## Table of band gap, mean nearest-neighbour distance and density for crystals that contain germanium

For 9 crystals that contain germanium, the band gap, mean nearest-neighbour distance and density were calculated with r2SCAN+SOC in VASP 6.6.1 and collected in the table below. The mean atomic mass came from the formula alone and needed no calculation.

| crystal | band gap (eV) | mean atomic mass (u) | mean nearest-neighbour distance (Å) | density (g/cm³) |
|---|---|---|---|---|
| TiPtGe (half-Heusler) | 1.0 | 105.2 | 2.5751 | 9.967 |
| GePb (zinc blende) | 0.0 | 139.9 | 2.7559 | 7.210 |
| GeSn (zinc blende) | 0.0 | 95.7 | 2.6543 | 5.518 |
| Ge3As4 (P-43m) | 0.4 | 73.9 | 2.4739 | 5.266 |
| SiGeSn2 (P-4m2) | 0.2 | 84.5 | 2.6243 | 5.007 |
| GeSiC2 (P-4m2) | 1.8 | 31.2 | 1.9171 | 4.635 |
| TiGeO3 (P4mm) | 1.9 | 33.7 | 1.9067 | 4.455 |
| SiGe (wurtzite) | 0.6 | 50.4 | 2.4000 | 3.909 |
| SiGe (zinc blende) | 0.7 | 50.4 | 2.4046 | 3.906 |

The table showed a tendency for crystals of larger band gap to have a smaller mean nearest-neighbour distance. The tendency did not hold for TiPtGe and SiGe (wurtzite). With a larger band gap (1.0 eV against 0.6 eV), TiPtGe nevertheless had the larger mean nearest-neighbour distance of the two (2.5751 Å against 2.4000 Å).